**Calculated band gap, density, formation energy and mean nearest-neighbour distance of crystals that contain oxygen**

The following values of band gap, density, formation energy and mean nearest-neighbour distance were computed for 10 crystals that contain oxygen. All calculations were performed with LDA in CP2K.

| crystal | structure | band gap (eV) | density (g/cm³) | formation energy (eV/atom) | mean nearest-neighbour distance (Å) |
|---|---|---|---|---|---|
| GeCO4 | F-43m | 3.99 | 2.84 | -1.22 | 1.42 |
| LaYV2O8 | I-4 | 2.74 | 5.24 | -3.29 | 1.83 |
| TiO2 | Pbca | 2.25 | 4.26 | -3.40 | 1.86 |
| TiO2 | rutile | 1.78 | 4.39 | -3.39 | 1.93 |
| CdSnO3 | C2/m | 0.47 | 6.91 | -1.50 | 2.02 |
| Mg2Cd3O5 | Cm | 0.53 | 5.51 | -1.73 | 2.03 |
| Mg2Hg3O5 | Imm2 | 0.22 | 8.48 | -1.30 | 2.03 |
| Ni3Pb2O2 | R-3m | 0.00 | 9.99 | -0.50 | 2.08 |
| CaIn2O4 | spinel | 2.03 | 5.65 | -2.24 | 2.19 |
| Zr2PbO3 | P-6m2 | 0.00 | 8.71 | -2.44 | 2.30 |

On the whole, a larger band gap is accompanied by a lower density, though some exceptions occur. Exceptions do occur. For LaYV2O8, a band gap of 2.74 eV is found together with a density of 5.24 g/cm³, and for TiO2 (Pbca), a band gap of 2.25 eV together with a density of 4.26 g/cm³. Thus LaYV2O8 has the larger band gap, but its density is higher.